Computed density and mean nearest-neighbour distance for crystals that contain tungsten

Using UPET, I obtained the density and mean nearest-neighbour distance of 17 crystals that contain tungsten at the PET-OMat-S level. These calculated values are listed in the table.

| crystal | structure | density (g/cm³) | mean nearest-neighbour distance (Å) |
|---|---|---|---|
| WMo2O9 | Cmmm | 4.7 | 1.91 |
| WSO2 | P4/mmm | 5.8 | 2.04 |
| Ti4WC5 | R-3m | 7.1 | 2.16 |
| WSiC2 | P3m1 | 8.3 | 1.94 |
| WSiC2 | R3m | 8.4 | 1.94 |
| W3MoSi8 | Immm | 8.8 | 2.61 |
| WMoSb2 | P-3m1 | 10.0 | 2.75 |
| AlWMo | Imm2 | 10.8 | 2.67 |
| Nb2W2Mo3 | R3m | 11.7 | 2.72 |
| NbW2C2N | P3m1 | 12.8 | 2.20 |
| TiW2 | Fmmm | 14.2 | 2.74 |
| TaNb3W4 | Cmmm | 14.5 | 2.76 |
| W2Ge | I4/mcm | 15.6 | 2.59 |
| TaW2Mo | Ama2 | 15.9 | 2.63 |
| RhIrWMo | Pmmm | 16.0 | 2.76 |
| TaW | Cmme | 17.7 | 2.76 |
| ReW2 | Fmmm | 19.4 | 2.72 |

With mean nearest-neighbour distances of 2.61 Å and 2.63 Å, W3MoSi8 and TaW2Mo are almost alike in this respect. Their densities, however, are distinctly different: 8.8 g/cm³ and 15.9 g/cm³. On the whole, the density rises with the mean nearest-neighbour distance: where the mean nearest-neighbour distance is larger, the density is mostly higher too. An exception is WMoSb2: its mean nearest-neighbour distance of 2.75 Å is larger than that of W2Ge (2.59 Å), but its density is lower, 10.0 g/cm³ compared with 15.6 g/cm³.